## Computed mean nearest-neighbour distance, minimum direct gap and formation energy for selected crystals of space group P3m1

For this exercise, the mean nearest-neighbour distance, minimum direct gap and formation energy of 8 crystals of space group P3m1 were calculated with LDA, using Quantum ESPRESSO 7.5, and collected in the table below. Only the mean atomic mass was independent of the calculations, being fixed by the formula of each crystal.

```
crystal    mean atomic mass (u)  mean nearest-neighbour distance (Å)  minimum direct gap (eV)  formation energy (eV/atom)
MgCdSe2                      74                                 2.56                      1.2                     −0.8812
CaHfS3                       63                                 2.57                      1.4                     −1.7571
Mo2TeSeS2                    77                                 2.46                      1.3                     −0.7448
Mg6SeS5                      32                                 2.43                      2.7                     −1.4657
MgZnSe2                      62                                 2.45                      1.6                     −0.9268
MgHgSe2                      96                                 2.57                      0.2                     −0.6913
Hf2Se3S                     104                                 2.59                      1.2                     −1.4256
Ge3TeSeS                     76                                 2.67                      0.3                     −0.2079
```

Reading down the column, we found the largest mean nearest-neighbour distance for Ge3TeSeS (2.67 Å) and the smallest mean nearest-neighbour distance for Mg6SeS5 (2.43 Å). On the whole, the minimum direct gap was smaller where the mean nearest-neighbour distance was larger. This did not hold for CaHfS3 and MgCdSe2. Although the mean nearest-neighbour distance was larger for CaHfS3 (2.57 Å) than for MgCdSe2 (2.56 Å), the minimum direct gap of CaHfS3 (1.4 eV) was larger than that of MgCdSe2 (1.2 eV). The values MgZnSe2 2.45 Å, MgCdSe2 2.56 Å, MgHgSe2 2.57 Å showed the mean nearest-neighbour distance rising at each step as one element was taken further down its group.